For 9 chromium-doped crystals I have computed the change in volume per atom, substitution energy and distance to the site's neighbours with rVV10, using the unnamed plane-wave code. The results are collected in the table below.

```
crystal    crystal structure                                                                defect  change in volume (%)  substitution energy (eV)  mean distance to neighbours (Å)
TiSnSe4                 P3m1                                            Cr-doped, cell of 24 atoms                −3.488                    −0.408                             2.55
Ge2Sb2Te5              P-3m1                                            Cr-doped, cell of 36 atoms                −1.505                     0.275                             2.86
Sb2Te3                  R-3m                                            Cr-doped, cell of 35 atoms                −1.339                     0.294                             2.83
WSe2                P6_3/mmc                                            Cr-doped, cell of 24 atoms                −0.827                     0.340                             2.50
PtSnSe4                P-3m1                                            Cr-doped, cell of 24 atoms                −0.571                     0.217                             2.58
WMoTe2S2               P-6m2  Cr-doped, −1.6% biaxial strain in the (0001) plane, cell of 24 atoms                −0.527                     0.913                             2.40
WMoTe4                    Cm                                            Cr-doped, cell of 36 atoms                −0.339                     0.041                             2.69
WMo3Te7Se               P3m1                                            Cr-doped, cell of 48 atoms                −0.303                     0.673                             2.69
Pt5Se8S2                  Cm                                            Cr-doped, cell of 30 atoms                −0.254                    −0.241                             2.53
```

Of the crystals in the table, Cr-doped WMoTe2S2 has the highest substitution energy, 0.913 eV, and Cr-doped TiSnSe4 the lowest, −0.408 eV. The change in volume per atom gives little indication of the substitution energy here. The two do not appear to be related in any clear way. The 4 crystals that contain tungsten have a mean substitution energy of 0.492 eV, the others one of 0.027 eV. The defects are neutral, and their energies are for atoms exchanged with the pure elements.